Comparing point defects in crystals that contain nitrogen by gap between filled and empty levels and defect formation energy

Using r2SCAN in VASP, we calculated the gap between filled and empty levels and defect formation energy of 18 point defects in crystals that contain nitrogen, and the results are collected in the table below.

| crystal | crystal structure | defect | gap between filled and empty levels (eV) | defect formation energy (eV) |
|---|---|---|---|---|
| Al2Ga3InP3N3 | P31m | P vacancy (next to 1 Al and 3 Ga), cell of 35 atoms | 0.0 | 1.7 |
| BN | zinc blende | N interstitial, cell of 55 atoms | 0.0 | 12.5 |
| Ga5As3N2 | Imm2 | He interstitial, cell of 31 atoms | 0.0 | 1.2 |
| Al5GaAs3P2N | Cm | P-on-As antisite (site 2 of 3), cell of 36 atoms | 0.5 | -0.3 |
| ScAlInN3 | P3m1 | In-on-Sc antisite, cell of 24 atoms | 2.3 | 4.8 |
| ZrSi5N8 | I-4 | Si vacancy (site 1 of 2), cell of 27 atoms | 0.6 | 8.0 |
| ScInN2 | P2/m | Sc-on-In antisite (site 2 of 2), cell of 24 atoms | 1.7 | -4.5 |
| Zr3Si3N8 | R3 | N interstitial, cell of 29 atoms | 0.0 | 2.9 |
| Cu3N | ReO3 type | N vacancy, cell of 31 atoms | 0.0 | 2.4 |
| Ge2SiN4 | P2_1/m | Si-on-Ge antisite (site 1 of 2), cell of 28 atoms | 3.5 | -2.5 |
| Si5GeN8 | Pm | Si-on-N antisite (site 8 of 8), cell of 28 atoms | 0.9 | 9.1 |
| AlIn7N8 | Cm | In interstitial, cell of 33 atoms | 0.0 | 6.8 |
| ScAlIn3N5 | R3m | N vacancy (site 2 of 5), cell of 29 atoms | 0.0 | 2.0 |
| B6PN5 | R3 | P-on-B antisite (site 1 of 4), cell of 48 atoms | 1.6 | 7.0 |
| Al3BN4 | Cmc2_1 | B vacancy, cell of 31 atoms | 0.1 | 7.5 |
| AlIn2N3 | Cm | N vacancy (site 4 of 6), cell of 23 atoms | 0.0 | 1.7 |
| YSc4GaN6 | P2/m | N vacancy (site 3 of 4), cell of 23 atoms | 0.0 | 4.5 |
| AlBN2 | Pmc2_1 | N vacancy (next to 2 Al and 2 B), cell of 63 atoms | 0.9 | 5.0 |

Knowing the defect formation energy of a crystal in this table tells one little about its gap between filled and empty levels. A mean defect formation energy of 8.0 eV for the 4 crystals that contain boron compares with 2.7 eV for all the others. For defect formation energy, the N interstitial in BN sits at the upper end of the table with 12.5 eV and the Sc-on-In antisite in ScInN2 at the lower end with -4.5 eV.